Calculated maximum zone-centre phonon frequency without LO shift and formation energy of crystals of space group I4_1/a

For 11 crystals of space group I4_1/a I calculated the maximum zone-centre phonon frequency without LO shift and formation energy with MACE-MPA-0, using MACE 0.3.16, and the following table sets out the results. Unlike the other values, the mean atomic mass follows from the chemical formula and not from the calculations.

```
crystal,"max. phonon at Γ, no LO shift (cm⁻¹)",mean atomic mass (u),formation energy (eV/atom)
LuNbO4,774.2,55,-3.29
LuSbO4,700.2,60,-2.55
HfNbO4,627.5,56,-3.05
LaNbS4,375.7,60,-1.33
ZrNb2H4,1253.0,40,-0.41
LaNbSe4,240.5,91,-1.08
CeAsO4,692.8,47,-2.43
ZrCo2H4,1428.9,30,-0.27
In4Au,119.7,131,-0.12
ZnAu2O4,569.9,75,-0.53
K2Si2O5,1094.7,24,-2.68
```

Where the mean atomic mass is higher, the maximum zone-centre phonon frequency without LO shift is mostly lower. Not every pair fits. For LuSbO4 and HfNbO4 the mean atomic mass is 60 u and 56 u, the maximum zone-centre phonon frequency without LO shift 700.2 cm⁻¹ and 627.5 cm⁻¹, so LuSbO4 has the higher maximum zone-centre phonon frequency without LO shift in spite of its higher mean atomic mass.